Results for point defects in crystals that contain titanium: change in volume per atom and distance to the site's neighbours

The following table lists 13 point defects in crystals that contain titanium together with their change in volume per atom and distance to the site's neighbours, values that were obtained from r2SCAN calculations carried out in VASP.

| crystal | crystal structure | defect | change in volume (%) | mean distance to neighbours (Å) |
|---|---|---|---|---|
| ZrTiSi2 | Pmc2_1 | 25% Nb | -2.075 | 2.6943 |
| TiS2 | Fd-3m | 12.5% Se | 1.931 | 2.5631 |
| Ti3NiS6 | R-3 | 8.33% Pt | 0.627 | 2.4387 |
| Ti3NbO8 | Cmmm | V-doped, cell of 24 atoms | -0.051 | 2.0342 |
| Ti2Ta2NbC5 | R3m | 6.67% N | -0.045 | 2.2969 |
| Sr2ZrTiO6 | I4/m | La-doped, cell of 40 atoms | 0.217 | 2.7967 |
| TiGe2 | Fddd | 12.5% Hf | 1.372 | 2.8340 |
| TiTaSi2Ge2 | C2 | 25% In | 5.590 | 2.8530 |
| HfTiN2 | P4/mmm | W-doped, cell of 32 atoms | 0.104 | 2.2456 |
| Ti4AlN3 | P6_3/mmc | 16.7% C | 0.815 | 2.1296 |
| TiSnPb2O6 | R3m | Sb-doped, cell of 30 atoms | 2.528 | 2.0491 |
| ZrTi2C3 | P-3m1 | P-doped, cell of 24 atoms | 3.787 | 2.3947 |
| TiRh2W | P4/mmm | 12.5% Mo | -0.148 | 2.7604 |

In this table, the change in volume per atom and the distance to the site's neighbours do not appear to be related in any clear way.